For 10 crystals that contain gallium, the volume per atom, minimum direct gap and effective hole mass were calculated with PBE, using VASP 6.6.1, and are collected in the table. Measured volumes are usually slightly smaller than those from PBE, which leaves the densities slightly too low.

```
crystal,structure,volume per atom (Å³),minimum direct gap (eV),hole mass (mₑ)
Ga3InN4,R3m,12.8,0.5,0.26
Ga2InAsP2,Imm2,23.6,0.5,0.11
YSc2GaN4,I4/mmm,12.1,0.5,0.40
Ga2Te3,Cc,32.9,0.7,0.20
Ga3InN4,Pc,12.8,0.9,0.31
Al3Ga3P5N,Pmm2,19.1,1.2,0.29
YGaN2,I4_1/amd,12.7,1.7,0.53
GaN,wurtzite,11.8,1.7,0.38
AlGa2N3,Cc,11.4,2.3,0.47
YAl4GaN6,P3m1,12.0,2.7,0.91
```

Crystals with a larger effective hole mass mostly have a smaller volume per atom. An exception is seen for YGaN2 and GaN: YGaN2 has the larger effective hole mass of the two (0.53 mₑ against 0.38 mₑ), yet its volume per atom is larger (12.7 Å³ against 11.8 Å³). Ga2Te3 shows the largest volume per atom of the table and AlGa2N3 the smallest.